**Computed net spin moment per atom and Fermi velocity of crystals that contain cobalt**

Calculations with LDA in GPAW were carried out for 9 crystals that contain cobalt. The table lists the resulting net spin moment per atom and Fermi velocity. The structures were not relaxed in these runs. They had been relaxed earlier with PBEsol.

```
crystal	net moment per atom (μB)	mean Fermi velocity (×10⁵ m/s)
MnCo2Ni (P4/mmm)	0.81	2.26
CoNi3 (Cu3Au type)	0.88	2.21
Co3Ir (P-6m2)	1.13	2.59
TaCoW2 (F-43m)	0.32	2.77
ZrCoSb (half-Heusler)	0.00	1.31
AlFeCo2 (Heusler)	1.21	4.95
FeCo2Ni (P4/mmm)	1.52	2.95
Co2CuRu (Imm2)	0.66	1.96
FeCo (Cmmm)	2.08	3.32
```

Crystals with a larger net spin moment per atom generally had a higher Fermi velocity as well. Against the tendency, CoNi3 shows a larger net spin moment per atom than TaCoW2 (0.88 μB vs. 0.32 μB), while its Fermi velocity is lower (2.21 ×10⁵ m/s vs. 2.77 ×10⁵ m/s).